Point defects in crystals that contain silicon: maximum atomic spin moment, change in volume per atom and distance to the site's neighbours

Each of the 10 point defects in crystals that contain silicon in the table was calculated with PBE in GPAW, and the table gives the resulting maximum atomic spin moment, change in volume per atom and distance to the site's neighbours.

<table>
<tr><th>crystal</th><th>crystal structure</th><th>defect</th><th>max. spin moment of an atom (μB)</th><th>change in volume (%)</th><th>mean distance to neighbours (Å)</th></tr>
<tr><td>Si2N2O</td><td>Cmc2_1</td><td>25% Bi</td><td>0.165</td><td>12.49</td><td>2.212</td></tr>
<tr><td>SiO2</td><td>C2</td><td>25% Al</td><td>0.162</td><td>9.90</td><td>1.762</td></tr>
<tr><td>SiSnC2</td><td>P6_3mc</td><td>25% Bi</td><td>0.239</td><td>7.21</td><td>2.524</td></tr>
<tr><td>SnSiO4</td><td>C222_1</td><td>In-doped, cell of 24 atoms</td><td>0.129</td><td>6.35</td><td>2.049</td></tr>
<tr><td>TiSi2SnO8</td><td>Immm</td><td>B-doped, cell of 36 atoms</td><td>0.414</td><td>2.57</td><td>1.934</td></tr>
<tr><td>ScVSi2S2</td><td>P4mm</td><td>Cr-doped, cell of 24 atoms</td><td>2.198</td><td>0.39</td><td>2.601</td></tr>
<tr><td>TiPtSi</td><td>half-Heusler</td><td>25% Mn</td><td>3.419</td><td>−0.40</td><td>2.565</td></tr>
<tr><td>SiGeO4</td><td>C2</td><td>4.17% N</td><td>0.277</td><td>−0.66</td><td>1.712</td></tr>
<tr><td>CaMnSi</td><td>P4/nmm</td><td>25% Fe</td><td>2.161</td><td>−1.66</td><td>2.379</td></tr>
<tr><td>HfSiO4</td><td>I-4m2</td><td>B-doped, +1% biaxial strain in the (001) plane, cell of 24 atoms</td><td>0.127</td><td>−3.74</td><td>1.467</td></tr>
</table>

The largest maximum atomic spin moment in the table belongs to TiPtSi with 25% Mn (3.419 μB), the smallest to B-doped HfSiO4 (0.127 μB). In most pairs of crystals, the one with the larger maximum atomic spin moment also has the larger distance to the site's neighbours. The tendency does not hold for SiGeO4 with 4.17% N and In-doped SnSiO4. Although the maximum atomic spin moment of SiGeO4 with 4.17% N is larger (0.277 μB compared with 0.129 μB), its distance to the site's neighbours of 1.712 Å is smaller than the 2.049 Å of In-doped SnSiO4. Among the 6 crystals that contain oxygen, the maximum atomic spin moment averages 0.212 μB. For the remaining crystals, the average is 2.004 μB.